**Table of point defects in crystals that contain selenium with distance to the site's neighbours, maximum atomic spin moment and change in volume per atom**

Here we collect distance to the site's neighbours, maximum atomic spin moment and change in volume per atom of 17 point defects in crystals that contain selenium, each value calculated with PBE using VASP.

```
crystal	crystal structure	defect	mean distance to neighbours (Å)	max. spin moment of an atom (μB)	change in volume (%)
Tl3AsSe3	R3m	I-doped, cell of 28 atoms	3.45	0.175	1.8
Sr4Se3S	R-3m	P-doped, cell of 32 atoms	3.11	0.293	0.6
KNaLi2Se2	P4mm	Sb-doped, cell of 24 atoms	2.85	0.267	4.2
MgZnSe2	R3m	Sb-doped, cell of 28 atoms	2.85	0.206	2.4
NaCuSe	Cmme	Ni-doped, +0.8% biaxial strain in the (110) plane, cell of 24 atoms	2.84	0.672	-0.4
Zn4TeSe3	P-43m	In-doped, cell of 32 atoms	2.79	0.183	2.5
TiGeSn2Se8	P-4	In-doped, cell of 24 atoms	2.63	0.083	-1.9
NaCrSe2	R-3m	V-doped, cell of 28 atoms	2.59	3.016	0.2
HfSnSe2S2	C2	Sb-doped, cell of 30 atoms	2.57	0.109	1.0
Mg2Zn4SeS5	P3m1	As-doped, cell of 36 atoms	2.54	0.300	1.1
Zn5SeS4	I-4	Ga-doped, cell of 30 atoms	2.50	0.253	1.6
FeSe	NiAs type	25% As	2.50	2.398	-2.2
ZnSe	wurtzite	25% Fe, +2% biaxial strain in the (0001) plane	2.49	3.383	-0.3
Cr2CuSe4	spinel	Al-doped, cell of 28 atoms	2.43	2.920	1.8
Cu2ZnSnSe4	I-42m	V-doped, cell of 32 atoms	2.40	1.247	-2.1
GeSeS	Cc	25% Ga	2.39	0.261	-3.7
SnSe2O6	Pa-3	Al-doped, cell of 36 atoms	1.91	0.075	-3.4
```

Comparing the maximum atomic spin moment with the distance to the site's neighbours across the table reveals no clear pattern. The maximum atomic spin moment is largest for ZnSe with 25% Fe (3.383 μB) and smallest for Al-doped SnSe2O6 (0.075 μB).